The following table gathers calculated band gap and effective electron mass for 10 crystals of four elements. The calculations were performed in GPAW at the SCAN level. All structures had been relaxed beforehand at the PBEsol level. The mean atomic mass requires no calculation, being determined by the composition.

```
crystal     structure  band gap (eV)  mean atomic mass (u)  electron mass (mₑ)
HfTiPb2O6        P4mm          2.067                 73.68                0.87
Sr2HfTiO6        P4mm          3.111                 49.76                0.70
RbKPtCl6        F-43m          2.254                 59.15                0.68
Cs2TaNbO6       Fm-3m          1.989                 63.57                0.43
ScAl3Ga4P8       Fmm2          1.891                 40.79                0.43
Rb2TaNbO6       Fm-3m          2.194                 54.08                0.42
K2TaNbO6        Fm-3m          2.286                 44.80                0.42
CsPbBrCl2      P4/mmm          1.869                 98.18                0.21
Al4Ga2As5P       P3m1          1.386                 54.41                0.12
ZnCdHgTe3        P3m1          0.347                126.86                0.03
```

Taken as a whole, the table shows the effective electron mass increasing with the band gap, albeit not in every case. Compare K2TaNbO6 with HfTiPb2O6: the band gap is larger for K2TaNbO6 (2.286 eV, against 2.067 eV), whereas the effective electron mass is smaller (0.42 mₑ, against 0.87 mₑ). The band gap is largest for Sr2HfTiO6, with 3.111 eV, and smallest for ZnCdHgTe3, with 0.347 eV. Whether each of these crystals can be prepared is not something these calculations can establish, and a number of them exist only in theory.